The table below gives volume per atom and density of states near the Fermi level for 10 crystals of four elements, calculated with PBE using VASP.

```
crystal      structure  volume per atom (Å³)  DOS within 0.2 eV of the Fermi level (states/eV per atom)
TiPdPt2Si4          Pm                15.423                                                       0.58
Sc2Co3Ru3C2      P-4m2                12.374                                                       0.57
VInAsN            P3m1                18.621                                                       0.55
IrRuSiGe          P4mm                13.846                                                       0.50
ScZn2AuPd4        R-3m                15.915                                                       0.47
InCu3PdBi        P-6m2                17.626                                                       0.32
La2ZnAgSb4       P-4m2                26.677                                                       0.21
Pd3Pt3Si2Ge      P-62m                15.130                                                       0.20
Sr2LuVO6        P4/mmm                13.565                                                       0.18
InAgB4C4          P2/m                11.410                                                       0.13
```

In this table the density of states near the Fermi level and the volume per atom show no clear relation. The highest density of states near the Fermi level here is that of TiPdPt2Si4, 0.58 states/eV per atom, and the lowest is that of InAgB4C4, 0.13 states/eV per atom.